Computed density and mean nearest-neighbour distance for crystals that contain carbon

Using GPAW at the PBE level, I obtained the density and mean nearest-neighbour distance for 12 crystals that contain carbon, as tabulated below. The column of mean atomic masses reflects only the composition given by each formula, not the calculations.

\begin{tabular}{lrrr}
\hline
crystal & density (g/cm³) & mean atomic mass (u) & mean nearest-neighbour distance (Å) \\
\hline
HfC (P6\_3mc) & 9.979 & 95.3 & 2.17 \\
HfTiCN (P4/mmm) & 9.332 & 63.1 & 2.21 \\
CO2 (P3\_121) & 3.311 & 14.7 & 1.40 \\
TaCrC2 (P-6) & 10.022 & 64.2 & 2.02 \\
Zn3Ge3B2C2 (P-6m2) & 5.752 & 46.0 & 2.10 \\
NbVC2 (Fd-3m) & 6.856 & 42.0 & 2.15 \\
NbSiC2 (P6\_3mc) & 4.846 & 36.3 & 1.97 \\
Ta3Nb3C2N4 (Pm) & 10.615 & 75.1 & 2.10 \\
Ge7C (P3m1) & 5.152 & 65.1 & 2.31 \\
ZrTaAlC3 (C2/c) & 8.106 & 55.9 & 2.21 \\
SrC2 (I4/mmm) & 3.212 & 37.2 & 1.77 \\
Ba3C (P6\_3/mcm) & 3.684 & 106.0 & 2.81 \\
\hline
\end{tabular}

I observe a tendency for the mean nearest-neighbour distance to increase along with the mean atomic mass, with some exceptions. Compare Ta3Nb3C2N4 and ZrTaAlC3. The mean atomic mass of Ta3Nb3C2N4 is higher (75.1 u against 55.9 u), but its mean nearest-neighbour distance is smaller (2.10 Å against 2.21 Å), contrary to the tendency. At the upper end of the mean nearest-neighbour distance values lies Ba3C with 2.81 Å. At the lower end lies CO2 with 1.40 Å.